**Films that contain silver: density of states near the Fermi level and work function**

This table lists 7 films that contain silver. For each one it gives the density of states near the Fermi level and work function. All values were calculated with r2SCAN+rVV10 in VASP 6.6.1. The geometries here were relaxed with PBE first. These calculations used them as they were.

```
crystal        crystal structure                    film  DOS within 0.2 eV of the Fermi level (states/eV per atom)  work function (eV)
ScAg(110)              CsCl type                   7.3 Å                                                      1.088                3.67
Li2AgSn(110)               F-43m                   4.7 Å                                                      0.389                3.87
LiMg2Ag(110)             Heusler                   4.7 Å                                                      0.548                3.64
Ag3Sn(100)                  Pmmn                  12.2 Å                                                      0.281                4.53
AgAuBi(111)                    –  8 Å, Ag at the surface                                                      0.437                4.62
Mg4CdAg5(110)             P4/mmm                   4.8 Å                                                      0.450                3.94
CaAg(001)                   Cmcm                   7.0 Å                                                      0.519                3.34
```

Which crystal has the largest work function? That's AgAuBi(111), at 4.62 eV. The smallest belongs to CaAg(001), at 3.34 eV. Now compare the density of states near the Fermi level with the work function. A higher density of states near the Fermi level mostly comes with a smaller work function. Here's an exception. The density of states near the Fermi level of ScAg(110), 1.088 states/eV per atom, is higher than the 0.519 states/eV per atom of CaAg(001). Even so, the work function of ScAg(110) is larger: 3.67 eV, where CaAg(001) has 3.34 eV.